# Exercise: distance to the site's neighbours and change in volume per atom for a set of point defects in crystals that contain lanthanum

For this exercise we take 11 point defects in crystals that contain lanthanum and tabulate their distance to the site's neighbours and change in volume per atom. Every value was calculated with PBE, using CP2K.

```
crystal    crystal structure                      defect  mean distance to neighbours (Å)  change in volume (%)
LaRu2SbO6                 R3                     8.33% N                           1.7971                 2.166
LaTa2AgO7              I-4m2  Nb-doped, cell of 44 atoms                           2.0263                 0.094
LaYRh6B2              P4/mmm                    16.7% Ir                           2.1261                 0.112
LaFe4P12                Im-3                    12.5% Ru                           2.3521                 1.400
LaNbO4                I4_1/a   Y-doped, cell of 24 atoms                           2.4207                −3.437
LaCuSbO               P4/nmm                    12.5% Ge                           2.4284                −2.317
KLaTi2O6                Amm2                     16.7% P                           2.6435                30.384
LaC2                  I4/mmm  Ce-doped, cell of 24 atoms                           2.7693                −1.393
LaTi3Si4                  Pm                    12.5% Sb                           2.8799                 3.325
LaPtSb          half-Heusler  Cd-doped, cell of 24 atoms                           3.0571                 0.463
La4BiSb3               Pm-3m  Te-doped, cell of 32 atoms                           3.2936                −0.655
```

The change in volume per atom is largest for KLaTi2O6 with 16.7% P (30.384 %) and smallest for Y-doped LaNbO4 (−3.437 %). Knowing the change in volume per atom of a crystal in this table tells us little about its distance to the site's neighbours.